Minimum direct gap, volume per atom and formation energy computed for crystals of space group I4/mmm

I calculated the minimum direct gap, volume per atom and formation energy of 7 crystals of space group I4/mmm with r2SCAN+D3(BJ)-ATM, using the unnamed code, and the values are collected in the table below. The mean atomic mass is not something I calculated. It follows directly from the formula.

```
crystal       mean atomic mass (u)  minimum direct gap (eV)  volume per atom (Å³)  formation energy (eV/atom)
LiAuO                        73.30                     1.99                  13.2                     -1.0883
SrCu2S2                      55.77                     1.42                  17.5                     -1.1304
Sr2ZnCu2S2O2                 51.54                     1.66                  15.5                     -1.7126
LiAgO                        43.60                     2.10                  13.0                     -1.1370
Sr2TiO4                      41.01                     2.60                  13.5                     -3.3977
Sc4InN5                      36.47                     0.60                  11.6                     -1.7801
Mg3Zn2O5                     28.37                     4.00                   9.4                     -2.4365
```

- There is a loose tendency for crystals with a higher mean atomic mass to have a larger volume per atom too.
- An exception I noticed is LiAuO: its mean atomic mass of 73.30 u is above the 51.54 u of Sr2ZnCu2S2O2, but its volume per atom, 13.2 Å³, is smaller than the 15.5 Å³ I get for Sr2ZnCu2S2O2.
- The spread in volume per atom is set by SrCu2S2, at 17.5 Å³, and Mg3Zn2O5, at 9.4 Å³.